## Table of band gaps for crystals that contain sulfur

For 10 crystals that contain sulfur, the band gaps were computed with PBE using CP2K 2026.2, and the results are given in the table. As a quantity determined by the formula, the mean atomic mass is not among the calculated results.

```
crystal            mean atomic mass (u)  band gap (eV)
MgZn7S8 (P3m1)                       46           2.14
Zn4Te2SeS (P2/m)                     78           0.00
CuAsS (Pnma)                         57           0.00
Cd2PbSe2S (P-3m1)                   104           0.17
MgZnSeS (P3m1)                       50           1.59
AgAu3S2 (C2/m)                      127           0.20
Ga2TeS2 (I4_1md)                     66           1.93
AlCuMo2S8 (P2)                       45           0.00
SnPb4SeS4 (R3m)                     115           0.16
BaZrS2 (R-3m)                        73           0.00
```

Separating the 3 crystals that contain zinc from the rest gives mean band gap values of 1.24 eV and 0.35 eV respectively. No clear relation between the mean atomic mass and the band gap is apparent in this table.